For 6 crystals of space group I-42d that contain selenium, lattice parameter a and formation energy were calculated with PBE+U, using VASP 6.6.1. The results are collected below. Mean atomic mass follows from the formula alone and is not a result of the calculations.

```
crystal   mean atomic mass (u)  a (Å)  formation energy (eV/atom)
Gd2PbSe4                 119.7   8.97                       −1.71
Nd2EuSe4                 108.0   9.04                       −2.21
SrGd2Se4                 102.6   8.97                       −2.16
Pr2EuSe4                 107.1   9.08                       −2.22
Sm2EuSe4                 109.8   8.98                       −2.20
EuGd2Se4                 111.8   8.94                       −2.16
```

No crystal in the table exceeds the lattice parameter a of Pr2EuSe4, 9.08 Å, and none falls below that of EuGd2Se4, 8.94 Å. In general, the lattice parameter a decreases as the formation energy increases, though not in every case. Compare Gd2PbSe4 and EuGd2Se4. With −1.71 eV/atom, the formation energy of Gd2PbSe4 is higher than the −2.16 eV/atom of EuGd2Se4, yet its lattice parameter a, 8.97 Å, is larger than 8.94 Å. The 3 crystals that contain gadolinium have a mean lattice parameter a of 8.96 Å, the others one of 9.03 Å.